Electron affinity and band gap for a set of sheets that contain bromine

This table summarizes calculated values of electron affinity and band gap for 9 sheets that contain bromine. Each value comes from PBE+D3(BJ), as implemented in VASP.

```
crystal                   form  electron affinity (eV)  band gap (eV)
NiBr2                 4 layers                   5.276          0.627
NbSeSBr2              2 layers                   3.799          1.353
GaSBr             single layer                   4.899          1.447
ZrBrN     parallel, Br over Zr                   4.610          1.561
AuBr                  4 layers                   3.720          1.576
BiSbBr6               3 layers                   4.235          2.438
LiBiBr4               2 layers                   4.453          2.493
YBr3                  3 layers                   3.609          3.748
CaHBr                 3 layers                   2.737          4.085
```

At one end of the range stands NiBr2, with an electron affinity of 5.276 eV, and at the other CaHBr, with 2.737 eV. Crystals with a larger band gap tend to have a smaller electron affinity. Not every pair follows this pattern. Although ZrBrN has a larger band gap than NbSeSBr2, 1.561 eV versus 1.353 eV, its electron affinity of 4.610 eV is larger than that of NbSeSBr2, which is 3.799 eV. A second exception concerns LiBiBr4 and AuBr. Although LiBiBr4 has the larger band gap (2.493 eV against 1.576 eV), its electron affinity is larger than that of AuBr (4.453 eV against 3.720 eV).